The table lists the maximum atomic spin moment, degree of spin polarisation near the Fermi level and density of states near the Fermi level of 7 crystals that contain oxygen, calculated with vdW-DF-C09 in SIESTA 5.4.2. Before these calculations, the crystal structures were relaxed with PBEsol. The mean atomic mass follows directly from the formula and is not a calculated value.

```
crystal    structure  mean atomic mass (u)  max. spin moment of an atom (μB)  degree of spin polarisation (%)  DOS within 0.2 eV of the Fermi level (states/eV per atom)
KLaTaFeO6      F-43m                  51.1                              3.85                              7.5                                                       0.24
FeRuAs2O6        R3m                  40.3                              3.66                             18.6                                                       0.63
MnBiO3           R3c                  62.4                              3.63                             93.3                                                       0.14
TaCrO4          Cmmm                  49.5                              2.66                             97.4                                                       0.13
MgCdCo2O4        R3m                  39.8                              2.45                             76.2                                                       0.62
La2TiCoO6      Fm-3m                  48.1                              0.88                             99.0                                                       0.22
SrCaRu2O6      I-42m                  42.6                              0.78                             12.4                                                       0.73
```

As a tendency, the density of states near the Fermi level is lower where the degree of spin polarisation near the Fermi level is higher. FeRuAs2O6 and KLaTaFeO6 go against it. Although the degree of spin polarisation near the Fermi level of FeRuAs2O6 (18.6 %) is higher than that of KLaTaFeO6 (7.5 %), its density of states near the Fermi level (0.63 states/eV per atom) is higher than the 0.24 states/eV per atom of KLaTaFeO6. Of these, SrCaRu2O6 has the highest density of states near the Fermi level (0.73 states/eV per atom) and TaCrO4 the lowest density of states near the Fermi level (0.13 states/eV per atom).